This entry records surface energy, mean nearest-neighbour distance and work function of 9 films that contain hafnium. The values were calculated with PBEsol, using VASP.

```
crystal,crystal structure,film,surface energy (J/m²),mean nearest-neighbour distance (Å),work function (eV)
ZrHfTi2N4(100),I4/mmm,11.0 Å,1.50,2.1359,2.495
Zr2HfCN2(010),Imm2,6.9 Å,1.70,2.2237,2.640
Hf3C2N(100),C2/m,20.5 Å,1.76,2.2474,3.117
HfNi2Si2(100),I4/mmm,3.7 Å,2.31,2.3129,4.476
HfTiSi2(11-20),R-3m,3.8 Å,2.17,2.5056,4.494
ZrHfAs4(100),Pmn2_1,3.7 Å,1.09,2.5586,4.538
HfSiSe(100),P4/nmm,9.0 Å,1.78,2.6306,4.576
HfIr3(111),Cu3Au type,9.1 Å,2.81,2.7148,4.931
HfIn(010),Pnma,6.1 Å,1.48,2.8954,4.385
```

In most pairs of crystals, the one with the larger mean nearest-neighbour distance also had the larger work function. HfIn(010) and ZrHfAs4(100) did not fit the tendency. HfIn(010) had the larger mean nearest-neighbour distance, 2.8954 Å against 2.5586 Å, and still the smaller work function, 4.385 eV against 4.538 eV. The mean nearest-neighbour distance ranged from 2.1359 Å for ZrHfTi2N4(100) to 2.8954 Å for HfIn(010).